The table below lists the transverse speed of sound, bulk modulus and lattice parameter a of 7 crystals of space group Pmmm that contain platinum, as calculated with PET-OMat-S in UPET.

| crystal | transverse speed of sound (km/s) | bulk modulus (GPa) | a (Å) |
|---|---|---|---|
| TiTaPtRu | 2.310 | 217.0 | 3.721 |
| CoNiPdPt | 2.558 | 175.6 | 3.645 |
| CoPdPtW | 2.572 | 241.3 | 3.788 |
| AlCoNiPt | 2.572 | 179.6 | 3.608 |
| Fe2Co3Ni2Pt | 2.919 | 180.0 | 3.587 |
| PtIrWMo | 2.933 | 288.0 | 3.874 |
| Fe2Ni5Pt | 2.954 | 172.8 | 3.621 |

At 3.874 Å, the lattice parameter a of PtIrWMo is the largest in this set. That of Fe2Co3Ni2Pt, at 3.587 Å, is the smallest. The data indicate that lattice parameter a and bulk modulus tend to increase together. A larger lattice parameter a is mostly accompanied by a higher bulk modulus. The tendency is not followed by CoNiPdPt and Fe2Co3Ni2Pt. Here CoNiPdPt has the larger lattice parameter a, 3.645 Å compared with 3.587 Å, while its bulk modulus of 175.6 GPa is lower than the value of 180.0 GPa for Fe2Co3Ni2Pt. Averaged over the 4 crystals that contain nickel, the lattice parameter a is 3.615 Å. For the others, the average is 3.794 Å.